# Calculated minimum optical phonon frequency and effective electron mass of crystals that contain calcium

The table below lists the calculated minimum optical phonon frequency and effective electron mass of 13 crystals that contain calcium, obtained with PBE in VASP 6.6.1.

```
crystal                    min. optical phonon at Γ (cm⁻¹)  electron mass (mₑ)
CaSnB2O6 (R-3)                                      164.42               0.707
BaCaZr2O6 (Pmm2)                                     82.80               0.683
CaPbF4 (R-3m)                                        82.07               0.597
Ca2Li2SbAs (P4mm)                                  -148.72               0.576
SrCaTi2O6 (P4/mmm)                                 -139.00               0.571
CaCdF4 (R-3m)                                       106.36               0.558
SrCaHf2O6 (Cmmm)                                    -92.45               0.527
CsCaF3 (cubic perovskite)                            84.18               0.458
KCaIBr2 (Pmma)                                      -43.27               0.378
Ca4Sb2O (I4/mmm)                                     56.07               0.223
CaMgAsI (Pmm2)                                       39.42               0.209
SrCaSn2O6 (P4/mmm)                                 -125.34               0.196
CaMgTeSe (R3m)                                       88.24               0.180
```

At one end of the range sits CaSnB2O6, with an effective electron mass of 0.707 mₑ. At the other end is CaMgTeSe, with 0.180 mₑ. Within this table, the effective electron mass and the minimum optical phonon frequency show no clear relation to each other. Readers scanning the phonon table should treat any negative frequency as an imaginary one. Its presence shows that the structure cannot stay stable in this form.